## Volume per atom and minimum direct gap in crystals of three elements

Calculated with PBEsol in VASP 6.6.1: volume per atom and minimum direct gap of 11 crystals of three elements.

```
crystal            volume per atom (Å³)  minimum direct gap (eV)
ZnPb4Se5 (I4/mmm)                 26.87                     0.69
ScAl2N3 (I-4m2)                   11.67                     2.36
Sr2HfO4 (I4/mmm)                  14.99                     3.73
CuAsS2 (R3m)                      19.89                     0.97
Th2SN2 (I4/mmm)                   19.04                     1.84
CsCuCl3 (C222_1)                  25.75                     0.45
Al2HgTe4 (P-42m)                  31.70                     0.93
NaLi2S3 (Amm2)                    18.43                     1.53
Ca3AsN (Pnma)                     20.94                     0.80
Ca3SeO2 (I4/mmm)                  18.18                     2.19
Pb3Se2S (I4/mmm)                  27.52                     0.15
```

Al2HgTe4 has the largest volume per atom in the table, 31.70 Å³. ScAl2N3 has the smallest, 11.67 Å³. The table shows a tendency: a larger minimum direct gap goes mostly with a smaller volume per atom. Al2HgTe4 and CsCuCl3 go against this. Al2HgTe4 has the larger minimum direct gap (0.93 eV against 0.45 eV), yet its volume per atom is larger: 31.70 Å³ against 25.75 Å³. Mean volume per atom: 17.22 Å³ for the 3 crystals that contain nitrogen, 22.92 Å³ for the others.